## Point defects in crystals that contain iron: density of states near the Fermi level and maximum atomic spin moment

Here we collect 9 point defects in crystals that contain iron. For each, the density of states near the Fermi level and maximum atomic spin moment were calculated with PBE, using GPAW.

```
crystal     crystal structure                                                defect  DOS within 0.4 eV of the Fermi level (states/eV per atom)  max. spin moment of an atom (μB)
Fe                        bcc                                              3.12% Li                                                       0.95                              2.24
FeCo                     C2/m  Fe vacancy (next to 4 Co and 4 Fe), cell of 23 atoms                                                       0.89                              2.68
Ga4FeAgSe8                 C2                            As-doped, cell of 28 atoms                                                       0.34                              3.21
Fe3Co2Ni                 Cmmm                   Fe-on-Co antisite, cell of 24 atoms                                                       0.91                              2.76
Fe3CoNi8                 Pmmm                                              12.5% Au                                                       0.90                              2.90
Al3FeCo4                Im-3m                          Co vacancy, cell of 31 atoms                                                       0.53                              2.62
SrFeNO2                P4/mmm                                                 25% C                                                       0.48                              2.23
Fe2Co2NiPt               P4mm           Co vacancy (13-fold site), cell of 23 atoms                                                       0.86                              2.84
Fe6NiPt                 Fm-3m                            Pd-doped, cell of 32 atoms                                                       1.11                              2.70
```

The maximum atomic spin moment does not follow the density of states near the Fermi level in any clear way across this table.